### Table: band gaps for crystals of space group Pm that contain nitrogen

The table lists 9 crystals of space group Pm that contain nitrogen with their band gaps. We calculated these values with optB88-vdW, using VASP. Before these calculations, each structure was relaxed with PBEsol. The mean atomic mass is not a calculated result. It follows directly from the formula.

| crystal | mean atomic mass (u) | band gap (eV) |
|---|---|---|
| Ge2SiN4 | 33 | 2.72 |
| Y2Al3Ga3N8 | 36 | 2.37 |
| YAl3Ga3InN8 | 38 | 1.97 |
| SiGe4SnN8 | 39 | 1.80 |
| Sc4AlGaIn4N10 | 44 | 1.77 |
| YScAl2In2N6 | 42 | 1.67 |
| Al3Ga3In2N8 | 39 | 1.51 |
| Ge2SnN4 | 46 | 1.06 |
| Ga4AsPN2 | 52 | 0.00 |

Now compare band gap and mean atomic mass. Crystals with a larger band gap mostly have a lower mean atomic mass. This is a tendency, not a strict rule. Not every pair follows the trend. For Sc4AlGaIn4N10 the band gap is 1.77 eV and the mean atomic mass is 44 u. For Al3Ga3In2N8 they are 1.51 eV and 39 u. So Sc4AlGaIn4N10 has the larger band gap, but its mean atomic mass is higher. Which crystal has the largest band gap? It is Ge2SiN4, at 2.72 eV. The smallest belongs to Ga4AsPN2, at 0.00 eV.